Density of states near the Fermi level and mean nearest-neighbour distance of crystals that contain tantalum

Values of density of states near the Fermi level and mean nearest-neighbour distance for 8 crystals that contain tantalum follow. They were calculated with r2SCAN+rVV10 in the unnamed code. The formula alone gives the mean atomic mass. It is not a calculated result.

```
crystal      structure  DOS within 0.2 eV of the Fermi level (states/eV per atom)  mean atomic mass (u)  mean nearest-neighbour distance (Å)
TaC           P6_3/mmc                                                       0.40                    96                                 2.13
TiTaC2            Pmmn                                                       0.28                    63                                 2.18
TaPdSi           P-62m                                                       0.76                   105                                 2.49
TaNbRu3W          P4mm                                                       0.79                   127                                 2.67
TiTaTe2Se2       P-6m2                                                       0.57                   107                                 2.69
HfTaNbRu3         P4mm                                                       0.77                   126                                 2.72
TaIr3       Cu3Au type                                                       0.30                   189                                 2.75
TaAg5             C2/m                                                       0.39                   120                                 2.79
```

- The mean nearest-neighbour distance ranges from 2.13 Å for TaC to 2.79 Å for TaAg5.
- Mean atomic mass and mean nearest-neighbour distance tend to rise together.
- The trend does not hold for TaNbRu3W and TaAg5. TaNbRu3W has the higher mean atomic mass, 127 u against 120 u, but its mean nearest-neighbour distance is smaller, 2.67 Å against 2.79 Å.